### Computed shear modulus, formation energy and volume per atom for crystals of three elements

The shear modulus, formation energy and volume per atom of 12 crystals of three elements were calculated with MACE-MPA-0+D3(BJ) in MACE 0.3.16, and the results are collected in the following table. The mean atomic mass is not a result of the calculations but follows directly from the chemical formula.

\begin{tabular}{lrrrr}
\hline
crystal & mean atomic mass (u) & shear modulus (GPa) & formation energy (eV/atom) & volume per atom (Å³) \\
\hline
LuGaO3 (R32) & 58.54 & 73.59 & -2.92 & 11.612 \\
Al2GaAs3 (Imm2) & 58.08 & 35.70 & -0.39 & 22.817 \\
Sb4Te3S3 (P2\_1/m) & 96.60 & 6.68 & -0.21 & 28.779 \\
ScSbTe3 (P2/m) & 109.90 & 17.74 & -0.65 & 30.504 \\
SiGeP2 (Cm) & 40.67 & 26.96 & -0.08 & 20.033 \\
MgGeN2 (R-3m) & 31.24 & 128.91 & -0.57 & 9.606 \\
Sr3SeO2 (P-3m1) & 62.30 & 33.61 & -2.57 & 21.110 \\
AlGa5As6 (Cm) & 68.76 & 36.70 & -0.34 & 22.835 \\
Bi2I3Br3 (Cm) & 129.80 & 4.49 & -0.94 & 39.976 \\
TaNb3Sb4 (Fdd2) & 118.34 & 73.73 & -0.13 & 20.848 \\
LaIO (P4/nmm) & 93.94 & 27.70 & -3.13 & 25.346 \\
Ga5InP6 (Cm) & 54.11 & 39.67 & -0.35 & 21.215 \\
\hline
\end{tabular}

The highest shear modulus in the table belongs to MgGeN2 (128.91 GPa), the lowest shear modulus to Bi2I3Br3 (4.49 GPa). Volume per atom and shear modulus are negatively correlated in this set: crystals whose volume per atom is larger mostly have a lower shear modulus. This does not apply to every pair. AlGa5As6 has a larger volume per atom than SiGeP2 (22.835 Å³ and 20.033 Å³) and nevertheless a higher shear modulus (36.70 GPa and 26.96 GPa).